**Crystals of the CdI2 type: elastic constant C13, Young's modulus, mean nearest-neighbour distance and elastic constant C33**

Each row of the table is one of 7 crystals of the CdI2 type, and the columns give the elastic constant C13, Young's modulus, mean nearest-neighbour distance and elastic constant C33. These numbers were not measured but calculated, with vdW-DF-C09 in SIESTA 5.4.2.

| crystal | C13 (GPa) | Young's modulus (GPa) | mean nearest-neighbour distance (Å) | C33 (GPa) |
|---|---|---|---|---|
| CdCl2 | 15.3 | 32.47 | 2.640 | 29 |
| PtTe2 | 43.7 | 77.46 | 2.721 | 55 |
| TiS2 | 14.3 | 86.15 | 2.414 | 60 |
| HfS2 | 11.8 | 79.32 | 2.536 | 53 |
| MgCl2 | 10.6 | 40.65 | 2.517 | 33 |
| PtSe2 | 47.1 | 84.82 | 2.544 | 48 |
| VS2 | 20.4 | 103.81 | 2.340 | 59 |

In this table, a larger mean nearest-neighbour distance mostly comes with a lower Young's modulus. We should read this as a tendency, since not every pair of crystals follows it. We can see an exception when we compare PtSe2 with MgCl2. PtSe2 has the larger mean nearest-neighbour distance (2.544 Å against 2.517 Å), and yet its Young's modulus of 84.82 GPa is higher than the 40.65 GPa of MgCl2. The mean nearest-neighbour distance spans a range from 2.340 Å for VS2 up to 2.721 Å for PtTe2. These are the smallest and largest values in the table.